For 14 crystals that contain indium, the effective electron mass, band gap, volume per atom and effective hole mass were calculated in the unnamed code with HSE06, and the table collects the results.

```
crystal               electron mass (mₑ)  band gap (eV)  volume per atom (Å³)  hole mass (mₑ)
CuInS2 (P-4m2)                     0.150           1.21                  21.5           0.372
InCuTeS (P1)                       0.103           0.47                  25.7           0.278
YInCO (P6_3mc)                     0.298           1.99                  15.5           0.523
In2Cu2Se3S (C2)                    0.100           0.95                  24.0           0.338
InCu2BSe4 (I-4)                    0.142           1.77                  20.8           0.358
AlGaIn2S4 (I-42m)                  0.192           0.47                  23.6           0.457
In4Cu4TeSe3S4 (P1)                 0.110           0.55                  23.8           0.293
LiInSeS (I2_12_12_1)               0.271           2.93                  24.5           0.526
GaInHgTe4 (I-4)                    0.115           1.40                  34.1           0.230
In2Cu2SeS3 (C2)                    0.133           1.18                  22.3           0.413
InAuS2 (I-42d)                     0.066           0.38                  24.2           0.169
ScGa2InS6 (Imm2)                   0.201           1.10                  21.6           0.468
Ga3In2P5 (R3m)                     0.141           1.64                  22.5           0.257
LiInS2 (I-42d)                     0.312           3.30                  22.8           0.723
```

As a tendency, crystals with a larger effective hole mass also showed a larger effective electron mass. In2Cu2Se3S and GaInHgTe4 went against this. In2Cu2Se3S had the larger effective hole mass, 0.338 mₑ against 0.230 mₑ, but its effective electron mass, 0.100 mₑ, was smaller than the 0.115 mₑ of GaInHgTe4.

The tendency also failed for In4Cu4TeSe3S4 and Ga3In2P5. Here In4Cu4TeSe3S4 was the crystal with the larger effective hole mass, 0.293 mₑ compared with 0.257 mₑ, and still its effective electron mass was smaller than that of Ga3In2P5: 0.110 mₑ against 0.141 mₑ. Of all entries, the effective hole mass was largest for LiInS2 (0.723 mₑ) and smallest for InAuS2 (0.169 mₑ). Across the table, the 3 crystals that contain tellurium had a mean effective hole mass of 0.267 mₑ, and the others one of 0.419 mₑ.